Results for crystals that contain tungsten: maximum lasting d-shell moment, maximum instantaneous d-shell moment and band gap

The table below lists the maximum lasting d-shell moment, maximum instantaneous d-shell moment and band gap of 13 crystals that contain tungsten, calculated with PBEsol+DMFT in w2dynamics. Structural relaxation had been performed separately, with r2SCAN+D3(BJ), before the values reported here were computed. The calculations assume a paramagnet at 600 K. The mean atomic mass is obtained from the formula of each compound and is therefore not an outcome of the calculations.

\begin{tabular}{lrrrr}
\hline
crystal & mean atomic mass (u) & max. lasting moment of a d shell (μB) & max. instantaneous moment of a d shell (μB) & band gap (eV) \\
\hline
WMo3Se8 (Imm2) & 92 & 0.000 & 1.756 & 0.89 \\
WMoSe2S2 (P3m1) & 84 & 0.000 & 1.741 & 0.85 \\
WMo2S6 (P-6m2) & 63 & 0.000 & 1.725 & 0.86 \\
WMo3SeS7 (Cm) & 65 & 0.000 & 1.733 & 0.90 \\
WMo3Se6S2 (Cm) & 84 & 0.033 & 1.749 & 0.87 \\
WMo3S8 (Imm2) & 61 & 0.035 & 1.725 & 0.87 \\
TiWSe2S2 (P3m1) & 76 & 0.062 & 1.484 & 0.00 \\
WMo3Se4S4 (Cm) & 76 & 0.077 & 1.740 & 0.93 \\
TiWS4 (Cm) & 60 & 0.107 & 1.514 & 0.00 \\
NbW2MoS8 (Pmm2) & 68 & 0.120 & 1.740 & 0.00 \\
Nb2WS6 (P-6m2) & 62 & 0.225 & 1.689 & 0.00 \\
VWS4 (Cm) & 61 & 0.279 & 1.797 & 0.00 \\
V2WSe4S2 (P3m1) & 74 & 0.552 & 1.862 & 0.00 \\
\hline
\end{tabular}

The data suggest an inverse link between band gap and maximum lasting d-shell moment, in the sense that a smaller maximum lasting d-shell moment is mostly found together with a larger band gap. Against this tendency, WMo3Se4S4 has a larger band gap than WMoSe2S2 (0.93 eV and 0.85 eV) but a larger maximum lasting d-shell moment (0.077 μB and 0.000 μB). For the rest of the table the mean maximum lasting d-shell moment is 0.245 μB, whereas for the 8 crystals that contain molybdenum it is 0.033 μB. Whether all of these crystals can actually be made is not addressed by calculations of this kind. Several exist only on paper.